### Calculated elastic constant C33, elastic constant C12, shear modulus and formation energy for crystals that contain aluminium

Below are the elastic constant C33, elastic constant C12, shear modulus and formation energy of 11 crystals that contain aluminium. None of these numbers are measured. They come from MACE-MPA-0 calculations done in MACE 0.3.16.

| crystal | C33 (GPa) | C12 (GPa) | shear modulus (GPa) | formation energy (eV/atom) |
|---|---|---|---|---|
| TiAlCoPt (P4mm) | 278.3 | 186.2 | 44.73 | −0.7306 |
| Al2CO (I-42d) | 280.1 | 125.5 | 84.27 | −1.3233 |
| ScNb3Al12 (P4mm) | 190.8 | 112.4 | 72.10 | −0.3650 |
| ScAlAsN (P3m1) | 89.8 | 92.0 | 17.75 | −1.0358 |
| AlGaAg2O4 (R-3m) | 438.1 | 85.9 | 61.35 | −1.7268 |
| AlIn4N5 (R3m) | 250.4 | 84.6 | 51.74 | −0.1769 |
| Al2Ga3As4N (R3m) | 144.7 | 70.0 | 21.52 | −0.2601 |
| AlGaSe3 (R3c) | 105.1 | 60.9 | 20.73 | −0.5778 |
| Al2GaB3As6 (P3m1) | 167.5 | 52.7 | 35.84 | 0.0191 |
| Zn4Al7Ga (R3m) | 99.2 | 44.1 | 23.08 | 0.0560 |
| TaMn4Al8 (I4/mmm) | 191.7 | 42.4 | 74.68 | −0.2634 |

The formation energy is highest for Zn4Al7Ga, with 0.0560 eV/atom, and lowest for AlGaAg2O4, with −1.7268 eV/atom. The elastic constant C12 and the formation energy broadly run in opposite directions here. A higher elastic constant C12 usually means a lower formation energy, though not in every case. TiAlCoPt goes against this. Its elastic constant C12 is higher than that of AlGaAg2O4 (186.2 GPa against 85.9 GPa), yet its formation energy is higher (−0.7306 eV/atom against −1.7268 eV/atom). With elastic constants C12 of 85.9 GPa and 84.6 GPa, AlGaAg2O4 and AlIn4N5 are very close in elastic constant C12. Their formation energies, −1.7268 eV/atom and −0.1769 eV/atom, are not.